Using MACE with MACE-MPA-0, we calculated the bulk modulus, shear modulus and mean nearest-neighbour distance of 9 crystals of space group Cmme. The results are tabulated here. Mean atomic masses follow directly from the chemical formulae and were not computed.

| crystal | bulk modulus (GPa) | mean atomic mass (u) | shear modulus (GPa) | mean nearest-neighbour distance (Å) |
|---|---|---|---|---|
| CuAgO | 70 | 62 | 3.98 | 1.9396 |
| InCu3O2 | 68 | 56 | 7.37 | 1.9439 |
| BaNi2AsP | 65 | 72 | 28.42 | 2.4867 |
| NbMo | 252 | 94 | 68.84 | 2.7303 |
| HfCoNiSi2 | 172 | 70 | 85.72 | 2.3767 |
| TaVCo6 | 210 | 73 | 91.64 | 2.4682 |
| NbReW | 345 | 154 | 128.75 | 2.7079 |
| FeCoNiW | 244 | 89 | 134.74 | 2.5245 |
| WMo | 341 | 140 | 135.85 | 2.7349 |

In general, mean atomic mass and shear modulus rise together in this set. This does not hold for NbMo and TaVCo6: NbMo has the higher mean atomic mass (94 u against 73 u), but its shear modulus is lower (68.84 GPa against 91.64 GPa).

No conclusion on whether these crystals can be made follows from the calculations, and some have never been made.